PBE+D3(BJ) calculations with GPAW 26.7.0 were performed for 7 point defects in crystals that contain gallium, and the resulting maximum atomic spin moment and maximum gap near the Fermi level are given in the table. All calculations were carried out on structures previously relaxed with PBE.

| crystal | crystal structure | defect | max. spin moment of an atom (μB) | max. gap near the Fermi level (eV) |
|---|---|---|---|---|
| Al5GaAsP5 | Pmm2 | P-on-Al antisite (next to 4 P), cell of 24 atoms | 0.000 | 0.50 |
| AlGaO3 | C2/m | 25% Zn | 0.129 | 2.76 |
| BaLaGaO4 | P2_12_12_1 | Cd-doped, cell of 28 atoms | 0.158 | 3.08 |
| GaN | zinc blende | N interstitial, cell of 33 atoms | 0.181 | 1.05 |
| ZnGa2O4 | spinel | 6.25% N | 0.215 | 1.59 |
| AlGa5N6 | P31m | Ga vacancy (site 2 of 2), cell of 35 atoms | 0.240 | 1.50 |
| GaAlN2 | P3m1 | Al vacancy, cell of 35 atoms | 0.240 | 1.99 |

The maximum atomic spin moments are not ordered in any evident manner by the maximum gaps near the Fermi level. The 3 crystals that contain nitrogen show a mean maximum atomic spin moment of 0.220 μB, compared with 0.126 μB for the remaining ones.